## The formation energy, volume per atom and density of crystals of four elements

Calculations with SevenNet-0+D3(BJ) in SevenNet give the formation energy, volume per atom and density of the 6 crystals of four elements listed in the table below. One column stands apart: the mean atomic mass is fixed by the formula and is not a result of the calculations.

```
crystal	structure	formation energy (eV/atom)	volume per atom (Å³)	mean atomic mass (u)	density (g/cm³)
SrTi2SnO6	P4/mmm	-2.792	12.07	40	5.477
LiHf2BiO6	P4/mmm	-2.645	13.52	67	8.214
SrHfTa2O8	Cm	-3.099	13.91	63	7.523
Ba2LaNbO6	Amm2	-2.990	17.78	60	5.628
Bi5AsTe5Se4	P3m1	-0.270	30.12	138	7.623
Zn5Pb2Te6S	R3m	-0.366	30.81	110	5.924
```

On the whole, the volume per atom is larger where the mean atomic mass is higher. This is a tendency, not a strict law. The tendency does not hold for LiHf2BiO6 and Ba2LaNbO6. Here the crystal with the higher mean atomic mass, LiHf2BiO6 (67 u against 60 u), has the smaller volume per atom: 13.52 Å³ against 17.78 Å³. Of all the crystals in the table, Zn5Pb2Te6S has the largest volume per atom, 30.81 Å³, and SrTi2SnO6 the smallest, 12.07 Å³.